For 17 crystals of 5 elements, UPET 0.3.1 calculations at the PET-MAD-S 1.6 level give the mean nearest-neighbour distance and Young's modulus shown below.

| crystal | mean nearest-neighbour distance (Å) | Young's modulus (GPa) |
|---|---|---|
| Cs3KAg2BiSb (Pm) | 3.266 | 18.1 |
| Ba4Mg2In2SiGe3 (Fmm2) | 2.973 | 67.7 |
| TaNbW2Si6Ge2 (Pm) | 2.630 | 341.5 |
| Zr4Ti2NbMoSi8 (Cm) | 2.518 | 239.3 |
| Li2ZnGeTe2Se2 (P1) | 2.491 | 39.0 |
| Au4Pb2SbAsP2 (Cm) | 2.481 | 48.0 |
| Al2GaIn3As4P2 (P1) | 2.457 | 88.1 |
| Zn3Sn2PbAs2P4 (I2_12_12_1) | 2.438 | 88.7 |
| Be2SiSnSb3As (P1) | 2.402 | 94.0 |
| Zn3Be2Te3SeS (Pm) | 2.373 | 74.6 |
| AlGa2In2BAs6 (Cm) | 2.363 | 100.1 |
| ZrHf5AlGaN2 (Cm) | 2.359 | 217.0 |
| Zn2AlAgSeS3 (Cm) | 2.332 | 65.3 |
| TiCu4GeSe3S3 (Cm) | 2.292 | 62.7 |
| Sr2Al3Ge3PbH3 (R3) | 2.113 | 75.6 |
| NaLiTaVO6 (R3) | 1.875 | 120.5 |
| Li2SeC2SN2 (Pm) | 1.498 | 14.3 |

Young's modulus and mean nearest-neighbour distance are not clearly related in these data.